Table of point defects in crystals that contain nitrogen with distance to the site's neighbours, change in volume per atom and density of states near the Fermi level

Below are distance to the site's neighbours, change in volume per atom and density of states near the Fermi level for 8 point defects in crystals that contain nitrogen. All numbers come from our own r2SCAN+D3(BJ) calculations in the unnamed code.

```
crystal    crystal structure                      defect  mean distance to neighbours (Å)  change in volume (%)  DOS within 0.4 eV of the Fermi level (states/eV per atom)
MoN                  WC type  As-doped, cell of 36 atoms                            2.385                  3.88                                                       0.50
YSc4N5                I4/mmm  Cd-doped, cell of 50 atoms                            2.375                 -0.61                                                       0.11
HfTiN2                    C2                    16.7% Bi                            2.351                  3.63                                                       0.41
Hf2Ti3CN4               R-3m                       25% B                            2.281                  3.73                                                       0.34
ZrMoN2                 P-6m2   C-doped, cell of 36 atoms                            2.269                  0.15                                                       0.43
Nb4N5                   I4/m   O-doped, cell of 36 atoms                            2.259                  0.25                                                       0.24
HfTi4N5                 R-3m   C-doped, cell of 40 atoms                            2.158                  0.36                                                       0.37
W2MoN3                    Cm   V-doped, cell of 36 atoms                            2.148                 -0.82                                                       0.50
```

We find no clear link between the density of states near the Fermi level and the change in volume per atom for these crystals. Mean density of states near the Fermi level: 0.48 states/eV per atom for the 3 crystals that contain molybdenum, 0.29 states/eV per atom for all others.